The table lists the density, mean nearest-neighbour distance, band gap and density of states near the Fermi level of 6 crystals of space group C2, calculated with r2SCAN in VASP.

```json
[
  {"crystal": "TiWSi2Ge2", "density (g/cm³)": 8.2, "mean nearest-neighbour distance (Å)": 2.53, "band gap (eV)": 0.0, "DOS within 0.2 eV of the Fermi level (states/eV per atom)": 0.3},
  {"crystal": "ZrHf5O2", "density (g/cm³)": 12.3, "mean nearest-neighbour distance (Å)": 2.24, "band gap (eV)": 0.0, "DOS within 0.2 eV of the Fermi level (states/eV per atom)": 0.3},
  {"crystal": "TaNb3As2P2", "density (g/cm³)": 8.3, "mean nearest-neighbour distance (Å)": 2.56, "band gap (eV)": 0.0, "DOS within 0.2 eV of the Fermi level (states/eV per atom)": 0.1},
  {"crystal": "NiPd5C2", "density (g/cm³)": 10.1, "mean nearest-neighbour distance (Å)": 1.99, "band gap (eV)": 0.0, "DOS within 0.2 eV of the Fermi level (states/eV per atom)": 0.4},
  {"crystal": "Zn2Pb2As3P", "density (g/cm³)": 6.4, "mean nearest-neighbour distance (Å)": 2.47, "band gap (eV)": 0.0, "DOS within 0.2 eV of the Fermi level (states/eV per atom)": 0.0},
  {"crystal": "ZrHf5N2", "density (g/cm³)": 12.1, "mean nearest-neighbour distance (Å)": 2.23, "band gap (eV)": 0.0, "DOS within 0.2 eV of the Fermi level (states/eV per atom)": 0.6}
]
```

The largest mean nearest-neighbour distance belongs to TaNb3As2P2, at 2.56 Å. The smallest mean nearest-neighbour distance belongs to NiPd5C2, at 1.99 Å. In most cases, the density of states near the Fermi level is lower where the mean nearest-neighbour distance is larger. TiWSi2Ge2 has a larger mean nearest-neighbour distance than Zn2Pb2As3P (2.53 Å against 2.47 Å). Its density of states near the Fermi level is nevertheless higher: 0.3 states/eV per atom against 0.0 states/eV per atom. The mean nearest-neighbour distance of ZrHf5O2 and of ZrHf5N2 is almost equal, 2.24 Å against 2.23 Å. The density of states near the Fermi level is not: 0.3 states/eV per atom against 0.6 states/eV per atom. Not all crystals here are known to be makeable. Some exist only as calculated structures.